The table below lists the change in volume per atom and distance to the site's neighbours of 13 point defects in crystals that contain oxygen, calculated with MACE-MPA-0 in MACE 0.3.16.

| crystal | crystal structure | defect | change in volume (%) | mean distance to neighbours (Å) |
|---|---|---|---|---|
| CdO | rock salt | Al-doped, cell of 32 atoms | -1.87 | 2.01 |
| HfSiO4 | Cmmm | Ag-doped, cell of 24 atoms | 6.06 | 2.17 |
| TlW6O18 | P6mm | Nb-doped, cell of 25 atoms | 0.78 | 2.00 |
| AlGaCu2O4 | P-3m1 | In-doped, cell of 32 atoms | 3.21 | 2.14 |
| MgZnSn4O10 | Amm2 | 5% N | 0.23 | 2.12 |
| Al2O3 | C2/m | 8.33% Ge | 0.79 | 1.80 |
| RbYSO | Pmm2 | P-doped, cell of 32 atoms | 0.46 | 2.68 |
| HfGeO4 | I4_1/a | N-doped, cell of 24 atoms | 0.73 | 1.80 |
| YTaO4 | P2/c | N-doped, cell of 24 atoms | 1.78 | 1.87 |
| Ac2BrClO2 | P4mm | Se-doped, cell of 24 atoms | 1.86 | 3.72 |
| BiFeO3 | R3c | Sn-doped, cell of 30 atoms | -1.36 | 2.16 |
| Si2N2O | Cmc2_1 | W-doped, cell of 60 atoms | 1.83 | 1.93 |
| NaCuO2 | C2/m | 8.33% F | 0.33 | 2.03 |

No clear relation between the distance to the site's neighbours and the change in volume per atom can be seen in this table. For Ag-doped HfSiO4 and Sn-doped BiFeO3, the distance to the site's neighbours values of 2.17 Å and 2.16 Å are nearly equal, whereas the change in volume per atom values of 6.06 % and -1.36 % are not.